All values in the table come from PBE calculations in the unnamed plane-wave code, and they cover the Poisson's ratio and mean nearest-neighbour distance of 9 crystals with the Heusler structure.

<table>
<tr><th>crystal</th><th>Poisson's ratio</th><th>mean nearest-neighbour distance (Å)</th></tr>
<tr><td>MnNi2Sn</td><td>0.3820</td><td>2.623</td></tr>
<tr><td>TiBeCo2</td><td>0.2687</td><td>2.419</td></tr>
<tr><td>TiNbMo2</td><td>0.4003</td><td>2.769</td></tr>
<tr><td>TiCo2Mo</td><td>0.3430</td><td>2.598</td></tr>
<tr><td>Al2CoPt</td><td>0.3074</td><td>2.587</td></tr>
<tr><td>CrCo2Si</td><td>0.3140</td><td>2.440</td></tr>
<tr><td>Ni2AgSn</td><td>0.3959</td><td>2.682</td></tr>
<tr><td>LiAl2Co</td><td>0.2360</td><td>2.537</td></tr>
<tr><td>Al2NiRu</td><td>0.2962</td><td>2.554</td></tr>
</table>

Of all the crystals here, TiNbMo2 has the largest mean nearest-neighbour distance (2.769 Å) and TiBeCo2 the smallest (2.419 Å). Broadly speaking, a crystal with a higher Poisson's ratio also has a larger mean nearest-neighbour distance, but the pattern is not strict. CrCo2Si and Al2NiRu go the other way. The Poisson's ratio is 0.3140 for CrCo2Si and 0.2962 for Al2NiRu, so higher for CrCo2Si, but the mean nearest-neighbour distance of CrCo2Si is smaller, 2.440 Å against 2.554 Å.